The table below lists the maximum shift of a host atom, defect formation energy and outward shift of the neighbours of 13 zinc vacancies in crystals that contain oxygen, all calculated with MACE-MPA-0+D3(BJ) in MACE.

| crystal | crystal structure | defect | max. shift of a host atom (Å) | defect formation energy (eV) | mean outward shift of neighbours (Å) |
|---|---|---|---|---|---|
| Zn2Sn3O8 | P6_3mc | Zn vacancy (4-fold site), cell of 25 atoms | 0.10 | 5.39 | 0.079 |
| Mg2ZnO3 | Immm | Zn vacancy, cell of 29 atoms | 0.13 | 3.65 | 0.097 |
| ZnO | zinc blende | Zn vacancy, cell of 31 atoms | 0.13 | 1.61 | 0.131 |
| LiNbZnO4 | P4_122 | Zn vacancy, cell of 27 atoms | 0.14 | 5.12 | 0.073 |
| ZnSnO3 | R32 | Zn vacancy, cell of 39 atoms | 0.15 | 4.71 | 0.100 |
| MgZn4O5 | R3m | Zn vacancy (site 4 of 4), cell of 29 atoms | 0.15 | 5.12 | 0.149 |
| ZnCdSn2O6 | R3 | Zn vacancy, cell of 39 atoms | 0.16 | 4.90 | 0.084 |
| MgZnO2 | P-4m2 | Zn vacancy, cell of 31 atoms | 0.16 | 4.69 | 0.153 |
| ZnCO3 | R-3c | Zn vacancy, cell of 39 atoms | 0.16 | 4.79 | 0.124 |
| Zn2CdO3 | P3m1 | Zn vacancy (site 2 of 2), cell of 23 atoms | 0.17 | 5.41 | 0.171 |
| MgZn3O4 | P3m1 | Zn vacancy (site 1 of 3), cell of 31 atoms | 0.33 | 4.67 | 0.128 |
| MgZn2O3 | Cm | Zn vacancy (site 1 of 4), cell of 35 atoms | 0.38 | 4.40 | 0.171 |
| CaZn5O6 | P3m1 | Zn vacancy (site 3 of 5), cell of 35 atoms | 1.18 | 4.81 | 0.464 |

As a rule of thumb for this table, a larger maximum shift of a host atom goes along with a larger outward shift of the neighbours, though not in every case. One exception to this is the Zn vacancy in ZnCdSn2O6, which has a larger maximum shift of a host atom than the Zn vacancy in ZnO (0.16 Å against 0.13 Å), yet its outward shift of the neighbours of 0.084 Å is smaller than the 0.131 Å of the Zn vacancy in ZnO.

The same happens with the Zn vacancy in MgZn3O4 and the Zn vacancy in MgZnO2: although the maximum shift of a host atom of the Zn vacancy in MgZn3O4 is larger (0.33 Å compared with 0.16 Å), the outward shift of the neighbours of the Zn vacancy in MgZn3O4 is smaller, at 0.128 Å against 0.153 Å for the Zn vacancy in MgZnO2. The outward shift of the neighbours ranges from 0.073 Å for the Zn vacancy in LiNbZnO4 up to 0.464 Å for the Zn vacancy in CaZn5O6.

All defects here are neutral, and the energies are given for atoms exchanged with the pure elements.